**Crystals of space group P3m1: c-axis Drude plasma energy and shear modulus**

Using VASP 6.6.1 at the PBE level, we obtain the c-axis Drude plasma energy and shear modulus for 9 crystals of space group P3m1. The table below summarizes them.

```
crystal	c-axis Drude plasma energy (eV)	shear modulus (GPa)
AlCoAg	5.493	37.99
HfMoC	2.014	59.15
Al3PN2	2.028	60.73
NbSiC2	4.360	75.57
Al3NiCu	4.950	80.73
AlWN2	3.763	103.67
TaNbN	6.290	120.35
HfMoCN	1.151	166.77
NbMoCN	3.128	196.66
```

We find no clear connection between the c-axis Drude plasma energy and the shear modulus of these crystals. For the 3 crystals that contain molybdenum, the c-axis Drude plasma energy averages 2.098 eV. The remaining crystals average 4.481 eV.